Table of band gaps for crystals that contain scandium

For 13 crystals that contain scandium, the band gaps were calculated with SCAN in GPAW and are given in the table. Relaxation of the structures was done first, with r2SCAN. The formula alone determines the mean atomic mass given in the table.

```
crystal     structure  mean atomic mass (u)  band gap (eV)
ScAg2AsS4        P2/m                 57.98            0.4
Sc5AlN6        P4/mmm                 27.98            0.5
ScAg2SbS4        P2/m                 63.84            0.5
Sc5GaN6        P4/mmm                 31.55            0.5
Sc2AlBN4           Pm                 22.97            0.7
YScGa2N4         P4mm                 41.17            0.9
ScCuF4           R-3m                 30.75            1.0
Sc2Al2GaN5       C2/m                 28.36            1.7
ScGaO3            R3m                 32.54            2.5
LaScAg2O4        P2/c                 57.95            2.7
ScAl2B5N8          Cm                 16.56            2.8
Y2ScAlO6       P4/mmm                 34.57            2.9
ScNbPb2O6        Amm2                 64.83            3.2
```

In this table, band gap and mean atomic mass show no clear relation. Calculations of this kind do not show whether all of these crystals can be made. Some exist only on paper.